The table below lists density of states near the Fermi level and maximum atomic spin moment for 13 films with (110) faces, calculated with r2SCAN in VASP. Geometries come from an earlier relaxation with PBEsol.

```
crystal          crystal structure                    film  DOS within 0.2 eV of the Fermi level (states/eV per atom)  max. spin moment of an atom (μB)
MnGaCo2(110)               Heusler                   8.0 Å                                                       0.75                               3.6
CdCoIrSi(110)                 P4mm                   6.0 Å                                                       0.53                               1.1
AlCoCu(110)           half-Heusler                   5.8 Å                                                       0.55                               1.8
AlCo2Cu2(110)                 Imm2                   8.3 Å                                                       0.54                               1.9
CrFeSi4(110)                     –  8 Å, Cr at the surface                                                       0.61                               3.1
Ti8Cr4C3O3(110)                  –  7 Å, Cr at the surface                                                       0.42                               3.1
Mn2CoGe(110)                 F-43m                   4.0 Å                                                       0.62                               3.9
ZrGaCo2(110)               Heusler                   6.3 Å                                                       0.58                               1.1
MnAl2Cu(110)                P4/mmm                   7.9 Å                                                       0.41                               3.4
FeCo(110)                CsCl type                  11.9 Å                                                       0.41                               3.0
Co3Ni2Ru(110)                 Pmmm                   8.1 Å                                                       1.00                               2.0
TiCrN2(110)                 P4/mmm                   6.2 Å                                                       0.17                               3.1
MnFe3NiPt(110)                P4mm                   3.6 Å                                                       0.83                               3.9
```

Maximum atomic spin moment and density of states near the Fermi level show no clear relation in this table. The highest density of states near the Fermi level in the table belongs to Co3Ni2Ru(110) (1.00 states/eV per atom), the lowest to TiCrN2(110) (0.17 states/eV per atom).